Table of calculated formation energy, density and mean nearest-neighbour distance: crystals that contain antimony

The following table gives the formation energy, density and mean nearest-neighbour distance of 14 crystals that contain antimony, as calculated in VASP with PBEsol. The mean atomic mass is taken from the formula of each crystal and was not calculated. The calculations do not establish that every crystal here can be made, and a few exist only on paper.

| crystal | mean atomic mass (u) | formation energy (eV/atom) | density (g/cm³) | mean nearest-neighbour distance (Å) |
|---|---|---|---|---|
| Al3SbPN (Cm) | 41.28 | −0.486 | 3.73 | 2.1160 |
| Al3GaSb3P (Cm) | 68.37 | −0.174 | 4.25 | 2.5193 |
| Ba2InSbS5 (Cmc2_1) | 74.62 | −1.274 | 4.76 | 2.6433 |
| AlIn3Sb4 (P3m1) | 107.31 | −0.060 | 5.36 | 2.7624 |
| AlIn5Sb6 (P-4m2) | 110.97 | −0.067 | 5.45 | 2.7899 |
| In4SbAs2P (I-42m) | 95.23 | −0.155 | 5.46 | 2.6092 |
| GaIn2Sb3 (Pm) | 110.77 | −0.075 | 5.65 | 2.7252 |
| In6Sb5N (P31m) | 109.31 | 0.009 | 5.98 | 2.5376 |
| In2Sb2Te5Se (Cm) | 119.01 | −0.200 | 6.64 | 2.9056 |
| GaInSbN (Pmn2_1) | 80.08 | −0.103 | 6.92 | 2.2398 |
| AuSn2Sb2 (C2/c) | 135.58 | −0.060 | 8.97 | 2.8442 |
| CaOs4Sb12 (Im-3) | 133.07 | −0.134 | 9.29 | 2.6749 |
| MoSb (WC type) | 108.86 | 0.208 | 9.38 | 2.7107 |
| Ag12Sn3Sb (Pmm2) | 110.77 | −0.037 | 10.07 | 2.9179 |

The highest density in the table belongs to Ag12Sn3Sb (10.07 g/cm³), and the lowest belongs to Al3SbPN (3.73 g/cm³). The density and the mean atomic mass mostly move in the same direction. A crystal with a higher density usually also has a higher mean atomic mass. Comparing GaInSbN with AlIn5Sb6 shows an exception. The density of GaInSbN is higher (6.92 g/cm³ against 5.45 g/cm³), while its mean atomic mass is lower (80.08 u against 110.97 u). AlIn5Sb6 has heavier atoms than GaInSbN, which on its own would raise its density. Its atoms, however, take up more room: 33.78 Å³ per atom for AlIn5Sb6 against 19.23 Å³ for GaInSbN. Because density is the ratio of mass to volume per atom, the volume difference decides the comparison. In the comparison of MoSb with In2Sb2Te5Se, the tendency is broken as well. The density is 9.38 g/cm³ for MoSb and 6.64 g/cm³ for In2Sb2Te5Se, so MoSb has the higher density. The mean atomic mass of MoSb is still lower, with 108.86 u against 119.01 u. The volume per atom explains the result. At 29.76 Å³, the atoms of In2Sb2Te5Se take up more room than those of MoSb, at 19.27 Å³. Since density is mean atomic mass divided by volume per atom, this makes In2Sb2Te5Se the less dense crystal despite its heavier atoms.